Calculated mean nearest-neighbour distance, elastic constant C13, density and minimum optical phonon frequency of crystals of space group P6/mmm

The following table brings together 9 crystals of space group P6/mmm, with mean nearest-neighbour distance, elastic constant C13, density and minimum optical phonon frequency for each, as calculated with r2SCAN in the program GPAW 26.7.0.

| crystal | mean nearest-neighbour distance (Å) | C13 (GPa) | density (g/cm³) | min. optical phonon at Γ (cm⁻¹) |
|---|---|---|---|---|
| TaB2 | 2.002 | 203.2 | 12.267 | 408.4 |
| NbB2 | 2.008 | 191.2 | 6.876 | 424.7 |
| HfB2 | 2.046 | 127.6 | 11.162 | 446.0 |
| VB2 | 1.916 | 116.7 | 5.143 | 464.8 |
| Ta | 2.716 | 78.6 | 16.230 | −99.8 |
| ScB2 | 2.053 | 62.1 | 3.664 | 419.6 |
| Ti | 2.698 | 54.2 | 4.683 | 154.9 |
| Zr | 2.989 | 46.9 | 6.566 | 87.9 |
| SrGa2 | 2.819 | 17.7 | 4.859 | 82.2 |

Broadly speaking, a larger mean nearest-neighbour distance goes hand in hand with a lower elastic constant C13 in this table. The comparison between NbB2 and VB2 breaks the pattern. The mean nearest-neighbour distance is 2.008 Å for NbB2 and 1.916 Å for VB2, but the elastic constant C13 of NbB2, 191.2 GPa, is higher than the 116.7 GPa found for VB2. Replacing a single element with the next one down its group of the periodic table raises the elastic constant C13 at every step: VB2 116.7 GPa, NbB2 191.2 GPa, TaB2 203.2 GPa. The highest elastic constant C13 in the table belongs to TaB2, at 203.2 GPa, while SrGa2 sits at the other end with 17.7 GPa. A negative number in this table of phonon frequencies does not describe a real vibration at all. It stands for an imaginary frequency, and it shows that the structure is not stable in this arrangement.